The change in volume per atom, distance to the site's neighbours and substitution energy shown for these 12 point defects in crystals that contain scandium are calculated values, obtained with PBE in Quantum ESPRESSO.

| crystal | crystal structure | defect | change in volume (%) | mean distance to neighbours (Å) | substitution energy (eV) |
|---|---|---|---|---|---|
| Sc3GaN4 | Pmm2 | Si-doped, cell of 32 atoms | -0.49 | 2.01 | -0.5 |
| ScGaIn2O6 | R3 | Sn-doped, cell of 40 atoms | 2.54 | 2.12 | 1.5 |
| ScAl2N3 | P-3m1 | O-doped, cell of 36 atoms | -0.17 | 2.15 | -2.2 |
| YSc2N3 | C2/m | Ti-doped, cell of 24 atoms | -1.82 | 2.22 | 0.4 |
| YScAlN3 | P3m1 | C-doped, cell of 24 atoms | 1.11 | 2.25 | 3.5 |
| Sc5AlN6 | C2/m | C-doped, cell of 24 atoms | 0.94 | 2.26 | 3.8 |
| ScZr3N4 | Pm-3m | O-doped, cell of 32 atoms | 0.07 | 2.35 | -1.7 |
| Sc2GaIn3N6 | P4mm | Y-doped, cell of 48 atoms | 1.25 | 2.38 | 0.4 |
| Sc2InN3 | P-3m1 | Si-doped, cell of 24 atoms | 6.75 | 2.50 | 5.4 |
| ScPt3 | Cu3Au type | Zr-doped, cell of 32 atoms | 0.34 | 2.83 | -0.2 |
| ScAg | CsCl type | Zr-doped, cell of 32 atoms | 0.07 | 2.98 | 0.8 |
| Sc2Al | P6_3/mmc | Ge-doped, cell of 36 atoms | -0.61 | 3.07 | -0.8 |

No other crystal in the table reaches the substitution energy of Si-doped Sc2InN3, 5.4 eV, and none falls below that of O-doped ScAl2N3, -2.2 eV. In most rows, change in volume per atom and substitution energy move together: a larger change in volume per atom usually comes with a higher substitution energy. The rule does not hold for every pair. O-doped ScZr3N4 has a larger change in volume per atom than Ti-doped YSc2N3 (0.07 % against -1.82 %), yet a lower substitution energy (-1.7 eV against 0.4 eV). The 3 crystals that contain indium have a mean substitution energy of 2.4 eV, against 0.3 eV for the rest. All defects here carry no charge. Their energies assume that atoms are exchanged with the pure elements.